### Results for crystals of space group P4/mmm that contain molybdenum: density of states near the Fermi level, formation energy and volume per atom

This entry records density of states near the Fermi level, formation energy and volume per atom of 14 crystals of space group P4/mmm that contain molybdenum. The values were calculated with PBEsol, using VASP.

| crystal | DOS within 0.2 eV of the Fermi level (states/eV per atom) | formation energy (eV/atom) | volume per atom (Å³) |
|---|---|---|---|
| TaMoC2 | 0.45 | -0.29 | 10.6 |
| Na2TiMoO6 | 0.08 | -2.35 | 11.4 |
| Ca2TiMoO6 | 0.24 | -2.84 | 11.7 |
| KYMo2O6 | 0.36 | -2.33 | 12.0 |
| NiMoSi2 | 0.37 | -0.38 | 12.4 |
| MnFeMo2 | 1.17 | 0.15 | 13.0 |
| MoSiGe | 0.15 | -0.40 | 14.1 |
| AlRu2Mo3 | 0.74 | -0.03 | 14.5 |
| WMo2 | 0.54 | -0.01 | 15.5 |
| Al3Mo | 0.56 | -0.04 | 15.5 |
| HfNbRu2Mo4 | 1.06 | 0.07 | 15.5 |
| Ti3NbMo4 | 1.35 | -0.07 | 15.5 |
| TaMo2 | 0.47 | -0.15 | 16.0 |
| HfNbW2Mo4 | 0.57 | -0.10 | 16.1 |

- At the top of the range in density of states near the Fermi level stood Ti3NbMo4 with 1.35 states/eV per atom, and at the bottom Na2TiMoO6 with 0.08 states/eV per atom.
- A tendency showed between formation energy and density of states near the Fermi level: the two mostly rose together.
- The comparison of WMo2 with Ti3NbMo4 ran the other way. With -0.01 eV/atom against -0.07 eV/atom, WMo2 had the higher formation energy, yet its density of states near the Fermi level of 0.54 states/eV per atom was lower than the 1.35 states/eV per atom of Ti3NbMo4.
- Crystals that contain niobium, 3 in all, averaged 0.99 states/eV per atom in density of states near the Fermi level, against 0.47 states/eV per atom for the remaining ones.